The table below lists the outward shift of the neighbours and maximum shift of a host atom of 13 point defects in crystals that contain antimony, all calculated with PBEsol in Quantum ESPRESSO.

```json
[
  {"crystal": "In2BSbAs2", "crystal structure": "Imm2", "defect": "B-on-Sb antisite, cell of 30 atoms", "mean outward shift of neighbours (Å)": -0.5, "max. shift of a host atom (Å)": 0.81},
  {"crystal": "Sr2GaSbO6", "crystal structure": "P4/mbm", "defect": "Sr vacancy, cell of 39 atoms", "mean outward shift of neighbours (Å)": 0.1, "max. shift of a host atom (Å)": 0.15},
  {"crystal": "Al3SbAsP", "crystal structure": "P3m1", "defect": "Al-on-Sb antisite, cell of 24 atoms", "mean outward shift of neighbours (Å)": 0.0, "max. shift of a host atom (Å)": 0.13},
  {"crystal": "Al3SbAs2", "crystal structure": "P3m1", "defect": "Al-on-Sb antisite, cell of 24 atoms", "mean outward shift of neighbours (Å)": 0.0, "max. shift of a host atom (Å)": 0.12},
  {"crystal": "Li2NbSbO6", "crystal structure": "R-3", "defect": "Nb-on-Sb antisite, cell of 40 atoms", "mean outward shift of neighbours (Å)": 0.0, "max. shift of a host atom (Å)": 0.03},
  {"crystal": "LaYSb2Te2", "crystal structure": "P4mm", "defect": "Sb vacancy, cell of 23 atoms", "mean outward shift of neighbours (Å)": 0.0, "max. shift of a host atom (Å)": 0.11},
  {"crystal": "InAlSb2", "crystal structure": "P3m1", "defect": "In-on-Al antisite, cell of 36 atoms", "mean outward shift of neighbours (Å)": 0.1, "max. shift of a host atom (Å)": 0.12},
  {"crystal": "ScPdSb", "crystal structure": "Imm2", "defect": "Pd vacancy, +0.75% biaxial strain in the (110) plane, cell of 23 atoms", "mean outward shift of neighbours (Å)": -0.1, "max. shift of a host atom (Å)": 0.13},
  {"crystal": "Ge2Sb2Te5", "crystal structure": "Cm", "defect": "Sb-on-Ge antisite (site 2 of 2), cell of 36 atoms", "mean outward shift of neighbours (Å)": 0.1, "max. shift of a host atom (Å)": 0.16},
  {"crystal": "CaCuSb", "crystal structure": "P6_3/mmc", "defect": "Sb vacancy, cell of 23 atoms", "mean outward shift of neighbours (Å)": -0.1, "max. shift of a host atom (Å)": 0.07},
  {"crystal": "MnPtSb", "crystal structure": "half-Heusler", "defect": "Pt-on-Sb antisite, cell of 24 atoms", "mean outward shift of neighbours (Å)": 0.1, "max. shift of a host atom (Å)": 0.11},
  {"crystal": "NbFeSb", "crystal structure": "half-Heusler", "defect": "Fe vacancy, cell of 23 atoms", "mean outward shift of neighbours (Å)": -0.1, "max. shift of a host atom (Å)": 0.09},
  {"crystal": "Ca4SbPO", "crystal structure": "I4mm", "defect": "Ca vacancy (6-fold site), cell of 34 atoms", "mean outward shift of neighbours (Å)": 0.5, "max. shift of a host atom (Å)": 0.53}
]
```

In this table, the outward shift of the neighbours and the maximum shift of a host atom show no clear relation to each other.